This memo covers 7 crystals that contain nitrogen. For each, Fermi velocity and mean nearest-neighbour distance were calculated with PBEsol+D3(BJ), using GPAW.

| crystal | structure | mean Fermi velocity (×10⁵ m/s) | mean nearest-neighbour distance (Å) |
|---|---|---|---|
| SrN2 | I4/mmm | 5.410 | 1.6546 |
| BaN2 | I4/mmm | 5.799 | 1.7055 |
| RbN2 | I4/mmm | 3.621 | 1.7124 |
| CsN2 | I4/mmm | 4.024 | 1.7695 |
| ZnSiN2 | P-6m2 | 5.330 | 1.7995 |
| ZnGeN2 | P-6m2 | 3.687 | 1.8623 |
| ZnSnN2 | P-6m2 | 3.014 | 1.9700 |

- The mean nearest-neighbour distance of ZnSnN2 is the largest in the set (1.9700 Å). The mean nearest-neighbour distance of SrN2 is the smallest (1.6546 Å).
- Crystals with a larger mean nearest-neighbour distance mostly have a lower Fermi velocity.
- ZnSiN2 and RbN2 do not fit. With 1.7995 Å against 1.7124 Å, ZnSiN2 has the larger mean nearest-neighbour distance. Its Fermi velocity, 5.330 ×10⁵ m/s, is nonetheless higher than that of RbN2, 3.621 ×10⁵ m/s.
- The mean nearest-neighbour distance of BaN2 is 1.7055 Å, close to the 1.7124 Å of RbN2. The Fermi velocity is not close: 5.799 ×10⁵ m/s for BaN2, 3.621 ×10⁵ m/s for RbN2.